Calculated minimum optical phonon frequency and bulk modulus of crystals that contain caesium

We calculate the minimum optical phonon frequency and bulk modulus of 12 crystals that contain caesium with PET-OMat-S in UPET, and the following table reports the results.

\begin{tabular}{lrrr}
\hline
crystal & structure & min. optical phonon at Γ (cm⁻¹) & bulk modulus (GPa) \\
\hline
CsCaF3 & cubic perovskite & 86 & 47.02 \\
Cs3NbAl2Ge3 & P-62m & 51 & 26.63 \\
CsLaSi4 & Pmmm & 46 & 34.51 \\
Cs4CrPtF12 & R-3m & 26 & 14.27 \\
Cs3RbCl4 & Cmmm & 26 & 14.93 \\
CsYAg8 & C2/m & 21 & 13.05 \\
Cs5Sr2Bi3 & I4/mmm & 20 & 12.23 \\
CsCdI2Cl & Pmmm & 18 & 18.24 \\
Cs2Pb2BrCl5 & Cmmm & -36 & 20.62 \\
Cs2MgPbBr6 & P4/mmm & -106 & 19.85 \\
Cs2GePbCl6 & P4/mmm & -163 & 23.29 \\
CsYV2O6 & P4/mmm & -233 & 161.28 \\
\hline
\end{tabular}

We find no clear connection between the minimum optical phonon frequency and the bulk modulus of these crystals. CsYV2O6 shows the highest bulk modulus in the table (161.28 GPa), while Cs5Sr2Bi3 shows the lowest (12.23 GPa). Whenever a phonon frequency in the table is negative, it represents an imaginary frequency, and the structure in question is not stable in this form.